Mean nearest-neighbour distance and formation energy of crystals of space group Pmn2_1

Using VASP with PBEsol, we obtained the mean nearest-neighbour distance and formation energy of 11 crystals of space group Pmn2_1, listed in the table below. The mean atomic mass is not a result of the calculations. It follows directly from the formula.

| crystal | mean atomic mass (u) | mean nearest-neighbour distance (Å) | formation energy (eV/atom) |
|---|---|---|---|
| Li3VO4 | 17.0 | 1.8047 | −2.43 |
| WSiC2 | 59.0 | 1.9082 | 0.33 |
| AlCuS2 | 38.7 | 2.2216 | −0.75 |
| MgCu2SiSe4 | 61.9 | 2.3548 | −0.52 |
| FeSbAs | 84.2 | 2.4002 | −0.20 |
| Pt4SiGe | 146.8 | 2.4077 | −0.51 |
| Ir2SiGe | 121.3 | 2.4487 | −0.52 |
| InCd2AgS4 | 72.0 | 2.4884 | −0.52 |
| In3AsP2 | 80.2 | 2.5588 | −0.19 |
| In6FeOs | 116.9 | 2.6126 | 0.02 |
| InPt2Sb | 156.7 | 2.6785 | −0.43 |

No crystal in the table exceeds the mean nearest-neighbour distance of InPt2Sb, and none falls below that of Li3VO4. The table shows a tendency for the mean nearest-neighbour distance to rise along with the mean atomic mass. Pt4SiGe and In3AsP2 go against this tendency. Pt4SiGe has the higher mean atomic mass (146.8 u against 80.2 u), yet its mean nearest-neighbour distance, 2.4077 Å, is smaller than that of In3AsP2, 2.5588 Å.